## Films that contain antimony compared by band gap and electron affinity

Here we compare 19 films that contain antimony. For each one the table gives the band gap and electron affinity. The values come from LDA calculations in VASP 6.6.1. All structures are first relaxed with r2SCAN. Only then do we compute the values.

| crystal | crystal structure | film | band gap (eV) | electron affinity (eV) |
|---|---|---|---|---|
| Ga2SbAs(11-20) | P3m1 | 8.3 Å | 1.00 | 4.14 |
| Ge2BiSbTe5(010) | Cm | 9.1 Å | 0.16 | 4.67 |
| Al3BiSbAs(11-20) | P3m1 | 4.3 Å | 1.49 | 3.85 |
| Al2SbP(11-20) | P3m1 | 6.1 Å | 0.54 | 4.77 |
| NaSbO3(11-20) | R-3 | 8.0 Å | 1.89 | 5.27 |
| BSbO4(110) | I4_1/amd | 4.4 Å | 1.51 | 6.80 |
| Ga6SbAs5(10-10) | P31m | 18.2 Å | 0.57 | 4.37 |
| Al4GaSb5(010) | Imm2 | 10.9 Å | 0.55 | 4.41 |
| In3SbAsP(100) | Imm2 | 8.7 Å | 0.53 | 4.35 |
| Al2Ga3InSb6(010) | Cm | 13.1 Å | 0.57 | 4.24 |
| GaIn2Sb3(010) | Imm2 | 13.5 Å | 0.22 | 4.41 |
| NaCdSb(010) | Pnma | 4.7 Å | 0.58 | 3.49 |
| MgSb2O6(100) | P4_2/mnm | 7.1 Å | 1.83 | 6.66 |
| Al2Ga3Sb4As(100) | Imm2 | 8.6 Å | 0.44 | 4.45 |
| AlGa2Sb2As(11-20) | P3m1 | 8.5 Å | 0.74 | 4.23 |
| Ge2Sb2Te5(010) | Cm | 6.0 Å | 0.67 | 4.09 |
| InCdSbS(11-20) | R3m | 6.6 Å | 1.07 | 4.27 |
| Al4SbAsP2(11-20) | R3m | 10.1 Å | 0.45 | 4.73 |
| AlGaSbAs(11-20) | P3m1 | 8.4 Å | 1.02 | 4.22 |

Compare the electron affinity with the band gap. No clear trend links them in this set. The electron affinity ranges from 3.49 eV for NaCdSb(010) to 6.80 eV for BSbO4(110).